CP2K calculations with PBE gave the ionisation energy and band gap of the 13 films that contain zinc in the table. The calculations use structures relaxed previously with PBEsol.

```
crystal           crystal structure    film  ionisation energy (eV)  band gap (eV)
ZnGeN2(11-20)                  P3m1   4.8 Å                   5.626          0.549
ZnO(001)                  rock salt  12.8 Å                   5.105          0.817
Zn5Te4Se(100)                   I-4  14.2 Å                   5.179          1.239
Mg4ZnO5(110)                   C2/m   5.6 Å                   4.684          1.304
Mg3ZnO4(010)                   C2/m   6.0 Å                   4.863          1.465
ZnP2(001)                  P4_32_12   4.6 Å                   4.990          1.543
Zn2CdTe3(100)                 I-4m2  11.0 Å                   5.090          1.551
Zn4CdSe5(11-20)                 R3m   6.1 Å                   5.566          1.940
Zn3CdHgS5(11-20)                R3m   5.9 Å                   6.014          2.006
Zn2GeO4(110)                  I-42d   7.6 Å                   7.444          2.261
Zn2SiO4(110)                  I-42d   7.5 Å                   7.650          2.368
ZnS(110)                zinc blende   7.6 Å                   6.058          2.540
ZnWO4(001)                     P2/c   9.8 Å                   7.788          2.939
```

The ionisation energy is highest for ZnWO4(001) (7.788 eV) and lowest for Mg4ZnO5(110) (4.684 eV). Crystals with a higher ionisation energy tend to have a larger band gap. Not every pair fits. Although the ionisation energy of ZnGeN2(11-20) is higher than that of ZnP2(001) (5.626 eV, 4.990 eV), its band gap, 0.549 eV, is smaller than the 1.543 eV of ZnP2(001). ZnO(001) is another exception: its ionisation energy is higher than that of Mg3ZnO4(010) (5.105 eV against 4.863 eV), yet its band gap, 0.817 eV, is smaller than the 1.465 eV of Mg3ZnO4(010). Close in ionisation energy (5.626 eV, 5.566 eV), ZnGeN2(11-20) and Zn4CdSe5(11-20) are clearly apart in band gap (0.549 eV, 1.940 eV).